## Calculated values of volume per atom and basal-plane product of resistivity and mean free path for crystals of two elements

The following table contains calculated volume per atom and basal-plane product of resistivity and mean free path for 11 crystals of two elements. The calculations were done with PBE in VASP.

| crystal | volume per atom (Å³) | basal-plane product of resistivity and mean free path (×10⁻¹⁶ Ω m²) |
|---|---|---|
| In3Cu (P4/mmm) | 22.51 | 8.30 |
| CaSi2 (CdI2 type) | 21.60 | 29.91 |
| NiSb (NiAs type) | 17.63 | 9.60 |
| TaMo2 (I4/mmm) | 16.52 | 8.70 |
| AlP2 (P6/mmm) | 15.83 | 4.95 |
| VPt3 (I4/mmm) | 14.95 | 9.37 |
| CuPt (P4/nmm) | 13.83 | 6.38 |
| VP (NiAs type) | 13.36 | 16.04 |
| NbN (wurtzite) | 13.21 | 30.52 |
| AlNi (WC type) | 12.59 | 14.22 |
| NiRu (P-3m1) | 12.56 | 5.79 |

The basal-plane product of resistivity and mean free path and the volume per atom do not appear to be related in any clear way here. The basal-plane product of resistivity and mean free path ranges from 4.95 ×10⁻¹⁶ Ω m² for AlP2 to 30.52 ×10⁻¹⁶ Ω m² for NbN.